Calculations with PBE in SIESTA 5.4.2 supplied the effective electron mass, volume per atom and density of the 9 crystals that contain tellurium shown in the table.

```
crystal           electron mass (mₑ)  volume per atom (Å³)  density (g/cm³)
W3TeO12 (Amm2)                  0.52                14.340            6.304
Zn3HgTe4 (P3m1)                 0.06                30.692            6.135
ZnPbTeSe (P3m1)                 0.37                33.168            5.997
MgCdHg2Te4 (Pm)                 0.03                36.286            5.997
Zn8TeSe2S5 (Pm)                 0.13                22.564            4.456
Y2MgTe4 (P-6m2)                 0.91                40.491            4.174
SrCaTeS (R3m)                   0.39                30.261            3.942
Mg7ZnTeSeS6 (Cm)                0.23                24.896            2.645
Mg8TeSeS6 (Cm)                  0.23                25.302            2.434
```

Knowing the effective electron mass of one of these crystals gives little indication of its density. The effective electron mass ranges from 0.03 mₑ for MgCdHg2Te4 to 0.91 mₑ for Y2MgTe4.